Using Quantum ESPRESSO with PBEsol, the distance to the site's neighbours, density of states near the Fermi level and change in volume per atom of 7 point defects in crystals that contain indium were calculated, and they are listed in the following table.

```json
[
  {"crystal": "InAg3", "crystal structure": "Cu3Au type", "defect": "Cd-doped, cell of 32 atoms", "mean distance to neighbours (Å)": 2.9182, "DOS within 0.4 eV of the Fermi level (states/eV per atom)": 0.30, "change in volume (%)": -0.2},
  {"crystal": "In2Au", "crystal structure": "antifluorite", "defect": "12.5% Ag", "mean distance to neighbours (Å)": 2.8271, "DOS within 0.4 eV of the Fermi level (states/eV per atom)": 0.32, "change in volume (%)": 0.2},
  {"crystal": "RbIn6Au4", "crystal structure": "P-6m2", "defect": "25% Cu", "mean distance to neighbours (Å)": 2.8253, "DOS within 0.4 eV of the Fermi level (states/eV per atom)": 0.33, "change in volume (%)": -2.9},
  {"crystal": "La3InN", "crystal structure": "Pm-3m", "defect": "12.5% C", "mean distance to neighbours (Å)": 2.5549, "DOS within 0.4 eV of the Fermi level (states/eV per atom)": 0.57, "change in volume (%)": 0.9},
  {"crystal": "In2Pd3PCl", "crystal structure": "R3m", "defect": "S-doped, cell of 28 atoms", "mean distance to neighbours (Å)": 2.3015, "DOS within 0.4 eV of the Fermi level (states/eV per atom)": 0.40, "change in volume (%)": 0.3},
  {"crystal": "InN", "crystal structure": "rock salt", "defect": "25% V", "mean distance to neighbours (Å)": 2.2826, "DOS within 0.4 eV of the Fermi level (states/eV per atom)": 0.37, "change in volume (%)": -5.1},
  {"crystal": "Ti3InN4", "crystal structure": "Pm-3m", "defect": "C-doped, cell of 32 atoms", "mean distance to neighbours (Å)": 2.1296, "DOS within 0.4 eV of the Fermi level (states/eV per atom)": 0.43, "change in volume (%)": 0.4}
]
```

Crystals with a higher density of states near the Fermi level mostly have a larger change in volume per atom as well. InN with 25% V goes against this tendency: its density of states near the Fermi level is higher than that of Cd-doped InAg3 (0.37 states/eV per atom against 0.30 states/eV per atom), yet its change in volume per atom is smaller (-5.1 % against -0.2 %). La3InN with 12.5% C has the largest change in volume per atom in the table, 0.9 %, and InN with 25% V has the smallest, -5.1 %.